Listed below are 7 oxygen vacancies, each with its gap between filled and empty levels and defect formation energy, all calculated with PBE as implemented in VASP 6.6.1.

| crystal | crystal structure | defect | gap between filled and empty levels (eV) | defect formation energy (eV) |
|---|---|---|---|---|
| Mg2Al3GaO8 | C2/m | O vacancy (next to 2 Al, 1 Ga and 1 Mg), cell of 27 atoms | 2.55 | 5.891 |
| TiSi2O6 | C2 | O vacancy (site 3 of 3), cell of 35 atoms | 2.64 | 5.476 |
| In2Si2O7 | C2/m | O vacancy (site 1 of 3), cell of 32 atoms | 2.33 | 4.752 |
| Mg2ZnCdO4 | Cm | O vacancy (site 6 of 8), cell of 31 atoms | 0.26 | 4.717 |
| Rb2SnO2 | P2_12_12_1 | O vacancy (4-fold site), cell of 39 atoms | 1.16 | 3.808 |
| GeSn3O8 | Pmm2 | O vacancy (site 8 of 8), cell of 23 atoms | 1.29 | 3.605 |
| InCu7O4 | P2/m | O vacancy (3-fold site), cell of 23 atoms | 0.45 | 2.355 |

As a rule, though with some exceptions, the crystals with a higher defect formation energy are also those with a larger gap between filled and empty levels. One departure concerns the O vacancy in Mg2ZnCdO4 and the O vacancy in GeSn3O8. With a defect formation energy of 4.717 eV, the O vacancy in Mg2ZnCdO4 exceeds the O vacancy in GeSn3O8 (3.605 eV), while its gap between filled and empty levels, at 0.26 eV, is smaller than that of the O vacancy in GeSn3O8, at 1.29 eV. Within this set, the largest gap between filled and empty levels belongs to the O vacancy in TiSi2O6 (2.64 eV), while the smallest gap between filled and empty levels is found for the O vacancy in Mg2ZnCdO4 (0.26 eV).